The table below lists the maximum atomic spin moment, defect formation energy and maximum gap near the Fermi level of 8 point defects in crystals that contain manganese, all calculated with PBEsol in VASP 6.6.1.

| crystal | crystal structure | defect | max. spin moment of an atom (μB) | defect formation energy (eV) | max. gap near the Fermi level (eV) |
|---|---|---|---|---|---|
| Li2MnF4 | Cmmm | Mn-on-Li antisite, cell of 28 atoms | 4.54 | 4.840 | 0.8 |
| Na6MnCl8 | Fm-3m | Cl vacancy (5-fold site), cell of 29 atoms | 4.41 | 4.051 | 1.3 |
| MnGeO3 | R-3 | Ge vacancy, cell of 39 atoms | 4.38 | 1.999 | 0.4 |
| MnCdTe2 | Cm | Te interstitial, cell of 33 atoms | 4.11 | 1.111 | 0.3 |
| MnGeP2Se6 | – | Ge-on-P antisite, sheet, cell of 30 atoms | 3.98 | −0.412 | 0.4 |
| MnCd4S5 | R3m | Cd vacancy (site 1 of 4), cell of 29 atoms | 3.93 | 2.780 | 0.3 |
| Li2MgMn3O8 | R-3m | Li vacancy, cell of 27 atoms | 2.72 | 4.625 | 0.6 |
| Li2MnF6 | P4_2/mnm | Li vacancy, cell of 35 atoms | 2.62 | 6.111 | 1.9 |

Moving to entries with a higher defect formation energy, one usually finds that the maximum gap near the Fermi level is larger as well. An exception is the Cd vacancy in MnCd4S5: its defect formation energy (2.780 eV) is higher than that of the Ge-on-P antisite in MnGeP2Se6 (−0.412 eV), yet its maximum gap near the Fermi level, 0.3 eV, is smaller than that of the Ge-on-P antisite in MnGeP2Se6 (0.4 eV). Splitting the table into the 3 crystals that contain lithium and the rest gives mean values of defect formation energy of 5.192 eV and 1.906 eV, respectively. The defects are neutral, and their energies refer to atoms exchanged with the pure elements.